Net spin moment per atom, volume per atom and formation energy for a set of crystals of space group I-4m2

The net spin moment per atom, volume per atom and formation energy in the following table are calculated values. They were obtained with PBE in VASP 6.6.1 for 9 crystals of space group I-4m2. You do not need a calculation for the mean atomic mass: it is determined by the formula alone.

| crystal | net moment per atom (μB) | mean atomic mass (u) | volume per atom (Å³) | formation energy (eV/atom) |
|---|---|---|---|---|
| MgCdNi4O8 | 0.3 | 35.68 | 10.7 | −1.08 |
| ErNbO4 | 0.5 | 54.03 | 14.9 | −3.00 |
| Nb2Cr2Ni2C | 0.0 | 59.89 | 12.6 | −0.09 |
| MnCoB2 | 0.4 | 33.87 | 8.0 | −0.43 |
| Hf2TiNbO8 | 0.1 | 52.15 | 10.4 | −3.02 |
| Ti2Ta2Co2C | 0.0 | 83.93 | 13.5 | −0.46 |
| Ti2Mn2CdGe7 | 0.0 | 68.87 | 16.6 | −0.09 |
| FeCoNi2 | 1.4 | 58.04 | 11.1 | −0.03 |
| TiTaO4 | 0.1 | 48.80 | 12.7 | −2.86 |

Crystals with a larger volume per atom tend to have a higher mean atomic mass as well. One exception is ErNbO4, whose volume per atom of 14.9 Å³ is larger than the 12.6 Å³ of Nb2Cr2Ni2C, whilst its mean atomic mass, 54.03 u, is lower than 59.89 u. Likewise, TiTaO4 has a larger volume per atom than FeCoNi2 (12.7 Å³ and 11.1 Å³), although the mean atomic mass of TiTaO4, 48.80 u, is lower than the 58.04 u found for FeCoNi2. The volume per atom ranges from 8.0 Å³ for MnCoB2 to 16.6 Å³ for Ti2Mn2CdGe7. Whether all of these crystals can be made is not something these calculations can show. Some exist only as computed structures.